The table lists 13 crystals of space group Cm with their formation energy and Young's modulus. All values were calculated with PET-MAD-S 1.6 in UPET.

```
crystal        formation energy (eV/atom)  Young's modulus (GPa)
Ta2W3CN4                            -0.66                 421.88
B4SbAsP2                            -0.10                 281.72
YSc2AlN4                            -1.85                 275.69
VWN                                 -0.63                 266.23
ZrHf5Ga2N2                          -1.12                 212.26
TaNb3Sb2As2                         -0.44                 194.13
TaNbW2As8                           -0.33                 191.14
Ge9C                                 0.22                 121.53
Al4In2SbAs3P2                       -0.48                  86.10
Al5In2Sb3AsP3                       -0.40                  82.97
SnPb5Se3S3                          -0.64                  61.77
Zn2Cd4Te3Se3                        -0.67                  44.35
Mg4Te3S                             -1.19                  34.80
```

The formation energy spans a range from -1.85 eV/atom for YSc2AlN4 to 0.22 eV/atom for Ge9C. Knowing the Young's modulus of a crystal in this table does not tell us much about its formation energy. Consider the 4 crystals that contain nitrogen. Their mean formation energy is -1.06 eV/atom. The remaining crystals average -0.45 eV/atom.